### Table of mean nearest-neighbour distance and ionisation energy for films with (11-20) faces

I computed the mean nearest-neighbour distance and ionisation energy of 12 films with (11-20) faces at the PBE level with VASP 6.6.1, and the table below summarizes the values.

| crystal | crystal structure | film | mean nearest-neighbour distance (Å) | ionisation energy (eV) |
|---|---|---|---|---|
| HgCdTe2(11-20) | R3m | 7.0 Å | 2.82 | 5.12 |
| In2SbAs(11-20) | P3m1 | 9.0 Å | 2.71 | 4.89 |
| GaIn4Sb3As2(11-20) | R3m | 9.0 Å | 2.70 | 4.70 |
| Na3Ag2Cl5(11-20) | R-3m | 8.1 Å | 2.66 | 5.70 |
| MgCd4Se5(11-20) | R3m | 4.4 Å | 2.58 | 5.87 |
| GdAgS2(11-20) | R3m | 8.8 Å | 2.52 | 4.73 |
| ScCuS2(11-20) | P3m1 | 7.5 Å | 2.31 | 5.07 |
| Tl2CO(11-20) | P3m1 | 3.8 Å | 2.21 | 5.16 |
| Ga2AsN(11-20) | P3m1 | 5.4 Å | 2.06 | 5.05 |
| Cu3AuSO(11-20) | R3m | 6.6 Å | 2.01 | 5.19 |
| InCuO2(11-20) | R-3m | 5.0 Å | 1.91 | 4.69 |
| AlBN2(11-20) | P3m1 | 7.2 Å | 1.60 | 4.95 |

I could not identify a clear trend linking the mean nearest-neighbour distances to the ionisation energies in this set. Separating the 3 crystals that contain indium from the rest gives mean ionisation energies of 4.76 eV and 5.20 eV, respectively.